# Crystals with the Heusler structure: maximum zone-centre phonon frequency without LO shift, maximum atomic spin moment, degree of spin polarisation near the Fermi level and lattice parameter a

Using VASP 6.6.1 with PBEsol, we computed the maximum zone-centre phonon frequency without LO shift, maximum atomic spin moment, degree of spin polarisation near the Fermi level and lattice parameter a of 11 crystals with the Heusler structure. The results are listed in the table.

| crystal | max. phonon at Γ, no LO shift (cm⁻¹) | max. spin moment of an atom (μB) | degree of spin polarisation (%) | a (Å) |
|---|---|---|---|---|
| MnNi2P | 255.46 | 3.32 | 5.49 | 5.604 |
| InCo2Ge | 215.33 | 0.68 | 15.78 | 5.971 |
| AlCo2Ru | 323.68 | 1.46 | 23.31 | 5.772 |
| MnNi2Si | 290.85 | 3.21 | 30.66 | 5.621 |
| Zn2RhRu | 240.23 | 0.54 | 38.18 | 5.961 |
| GaCoRe2 | 244.96 | 0.91 | 47.44 | 5.946 |
| Co2RuSi | 272.76 | 1.33 | 55.36 | 5.695 |
| HfVFe2 | 221.37 | 0.68 | 60.15 | 5.942 |
| AlFe2Mo | 356.70 | 0.44 | 81.57 | 5.781 |
| FeCoPt2 | 208.82 | 2.99 | 82.12 | 5.974 |
| MnRu2Si | 307.88 | 2.85 | 94.48 | 5.847 |

AlFe2Mo had the highest maximum zone-centre phonon frequency without LO shift of all the crystals, 356.70 cm⁻¹, whereas the maximum zone-centre phonon frequency without LO shift of FeCoPt2 was the lowest, 208.82 cm⁻¹. I found that a larger lattice parameter a usually went together with a lower maximum zone-centre phonon frequency without LO shift. The trend was broken by AlFe2Mo and MnNi2P: although the lattice parameter a of AlFe2Mo (5.781 Å) was larger than that of MnNi2P (5.604 Å), its maximum zone-centre phonon frequency without LO shift (356.70 cm⁻¹) was higher than that of MnNi2P (255.46 cm⁻¹).